### Table of density, mean nearest-neighbour distance and formation energy for crystals that contain copper

The table lists 16 crystals that contain copper together with their density, mean nearest-neighbour distance and formation energy, calculated with PBEsol in VASP. The column of mean atomic masses does not derive from the calculations. It follows from the composition given by the formula.

```
crystal      structure  density (g/cm³)  mean nearest-neighbour distance (Å)  formation energy (eV/atom)  mean atomic mass (u)
Li2NiCuO4         Imma             4.81                                1.942                       −1.26                  25.0
Al3NiCu           I4mm             5.11                                2.517                       −0.31                  40.6
Al2NiCu           P4mm             5.75                                2.453                       −0.33                  44.1
Al2CoCu           P2_1             5.94                                2.395                       −0.39                  44.1
ScCuSn2O6         Pmm2             6.02                                2.038                       −1.79                  44.2
Ba2LaVCu2O8     P4/mmm             6.77                                2.078                       −2.35                  51.4
Al5Ni2Cu2Ir         Cm             6.99                                2.444                       −0.50                  57.2
Al7Cu2Ru5       P4/mmm             7.43                                2.553                       −0.56                  58.7
Al4CuAu           I422             6.42                                2.607                       −0.21                  61.4
Ni2Cu3          I4/mmm             9.39                                2.478                        0.02                  61.6
Cu3Rh             Cmmm            10.12                                2.561                        0.04                  73.4
CuSiSb2         P4/mmm             7.14                                2.917                        0.38                  83.8
Cs2ScCuBr6      P4/mmm             4.66                                2.806                       −1.56                  85.4
Al3Cu3AgPt5       P2/m            13.58                                2.622                       −0.61                 112.9
Cu3Pt2           P-3m1            13.04                                2.461                        0.15                 116.2
InCuAgAu          P3m1            11.89                                2.739                        0.08                 120.8
```

The mean nearest-neighbour distance ranges from 1.942 Å for Li2NiCuO4 to 2.917 Å for CuSiSb2. A larger mean nearest-neighbour distance goes, as a rule, with a higher mean atomic mass. A counterexample is provided by Al4CuAu and Cu3Pt2. The mean nearest-neighbour distance is 2.607 Å for Al4CuAu and 2.461 Å for Cu3Pt2, so that of Al4CuAu is larger. The mean atomic mass is 61.4 u for Al4CuAu and 116.2 u for Cu3Pt2, so that of Al4CuAu is lower. A further exception is Al3NiCu, whose mean nearest-neighbour distance of 2.517 Å is larger than the 2.078 Å of Ba2LaVCu2O8, while its mean atomic mass of 40.6 u is lower than that of Ba2LaVCu2O8 (51.4 u).